Below are substitution energy and density of states near the Fermi level for 8 point defects in crystals that contain silicon. The values come from LDA calculations run in Quantum ESPRESSO 7.5.

| crystal | crystal structure | defect | substitution energy (eV) | DOS within 0.4 eV of the Fermi level (states/eV per atom) |
|---|---|---|---|---|
| SiGe2C | R3m | P-doped, cell of 28 atoms | -0.24 | 0.16 |
| Hf3Si3P8 | Imm2 | Zr-doped, cell of 28 atoms | -0.02 | 0.35 |
| Ti3V2Si3 | P6_3/mcm | Mn-doped, cell of 32 atoms | 0.23 | 0.70 |
| PdPtSi2 | Pmn2_1 | Ge-doped, cell of 32 atoms | 0.34 | 0.27 |
| SiGe7 | R3 | B-doped, cell of 32 atoms | 0.63 | 0.16 |
| CoNiSi4 | P4/nmm | As-doped, cell of 48 atoms | 1.01 | 0.19 |
| Mg2PtSi | P6_3/mmc | Cu-doped, cell of 32 atoms | 2.56 | 0.25 |
| NbSiC2 | P6_3mc | Sb-doped, cell of 32 atoms | 2.97 | 0.41 |

In this table, density of states near the Fermi level and substitution energy show no clear relation.

Neutral defects only. Exchanged atoms come from or go to the pure elements.